Calculated effective electron mass, band gap and effective hole mass for crystals of space group R3 that contain oxygen

In this exercise we look at 13 crystals of space group R3 that contain oxygen. Their effective electron mass, band gap and effective hole mass were calculated with LDA, using SIESTA, and are listed in the table. Before these calculations, the structures had been relaxed with another method, PBE. The mean atomic mass follows from the chemical formula alone and did not need any calculation.

```
crystal     electron mass (mₑ)  band gap (eV)  mean atomic mass (u)  hole mass (mₑ)
ZnCdSn2O6                 0.15            1.0                  51.1           2.674
Zn2GeSnO6                 0.19            1.5                  41.8           2.256
Ga3In3WO12                0.25            1.7                  48.9           4.243
HfCd2GeO6                 0.27            1.8                  57.2           2.254
TaNbAg2O6                 0.80            1.9                  58.6           1.810
HfZnCdGeO6                0.28            2.3                  52.5           2.240
KLiTaNbO6                 0.83            2.4                  41.6           1.731
Li2TaAsO6                 0.75            2.5                  36.6           2.157
NaLiTaNbO6                1.31            3.1                  40.0           2.843
NaLiNb2O6                 1.41            3.1                  31.2           2.774
NaLiTa2O6                 0.86            3.1                  48.8           2.622
MgZnSiGeO6                0.32            3.3                  28.6           3.140
ScAl2GaO6                 0.44            4.3                  26.5           1.652
```

A larger band gap mostly goes with a larger effective electron mass in this table. The tendency does not hold for MgZnSiGeO6 and KLiTaNbO6: MgZnSiGeO6 has the larger band gap, 3.3 eV against 2.4 eV, but a smaller effective electron mass, 0.32 mₑ against 0.83 mₑ.